# Comparison of bulk modulus, mean nearest-neighbour distance and Young's modulus across crystals of space group P-4m2

This table collects the bulk modulus, mean nearest-neighbour distance and Young's modulus of 12 crystals of space group P-4m2. The values come from PET-OMat-S calculations carried out in UPET. Mean atomic mass is determined by the formula and was not calculated.

```
crystal        mean atomic mass (u)  bulk modulus (GPa)  mean nearest-neighbour distance (Å)  Young's modulus (GPa)
CdZnS2                        60.48               60.01                               2.4242                  65.14
CdCuO2                        51.99              106.71                               2.0429                  82.49
Ni3Pt3Sb2                    125.60              171.37                               2.7299                  68.56
MgMnS2                        35.84               57.76                               2.4361                  50.62
Si14GeSn                      36.53               80.08                               2.3868                 134.55
MgMnTe2                       83.61               36.89                               2.7670                  30.69
MgMnSe2                       59.30               45.57                               2.5634                  36.19
TiAl2GaSb2As2                 70.61               54.15                               2.5860                  50.74
Ni3Ag3Sn2                     92.14              114.18                               2.7011                  64.94
NaLi2AgSe2                    50.45               34.64                               2.7500                  31.21
Sc3Ta3Cd2                    112.82               93.97                               2.9943                  96.85
ZrHf4TiSi2O16                 48.55              195.94                               1.8216                  95.48
```

A higher bulk modulus generally goes with a higher Young's modulus. Ni3Pt3Sb2 and Si14GeSn depart from this. Ni3Pt3Sb2 has the higher bulk modulus (171.37 GPa against 80.08 GPa), yet its Young's modulus is lower (68.56 GPa against 134.55 GPa). ZrHf4TiSi2O16 shows the highest bulk modulus of the set, 195.94 GPa, and NaLi2AgSe2 the lowest, 34.64 GPa.